Using MACE with MACE-MPA-0, we calculated the minimum optical phonon frequency and elastic constant C12 of 15 crystals of space group P6_3/mmc that contain tin. The table summarizes the values.

\begin{tabular}{lrr}
\hline
crystal & min. optical phonon at Γ (cm⁻¹) & C12 (GPa) \\
\hline
SrLiSn & 34.1 & 16 \\
Li9Sn4 & 22.9 & 21 \\
SrSnPb & 25.5 & 26 \\
Na2InSn & -39.6 & 29 \\
SrInSn & 32.2 & 29 \\
Na2AgSn & 34.5 & 30 \\
Sn & 38.5 & 31 \\
Mg3Sn & 73.0 & 34 \\
SrAlSn & 40.3 & 34 \\
In2CuSn3 & 23.1 & 37 \\
LiSnPb & -25.5 & 57 \\
CuAg2Sn3 & 31.0 & 57 \\
ScAuSn & -77.7 & 99 \\
CoCuSn & 29.2 & 131 \\
ZrNi2Sn & 94.2 & 136 \\
\hline
\end{tabular}

The minimum optical phonon frequency ranges from -77.7 cm⁻¹ for ScAuSn to 94.2 cm⁻¹ for ZrNi2Sn. The elastic constant C12 does not follow the minimum optical phonon frequency in any clear way across this set. For reading the phonon table: a negative frequency is an imaginary one, and its presence means that this form of the structure is not stable.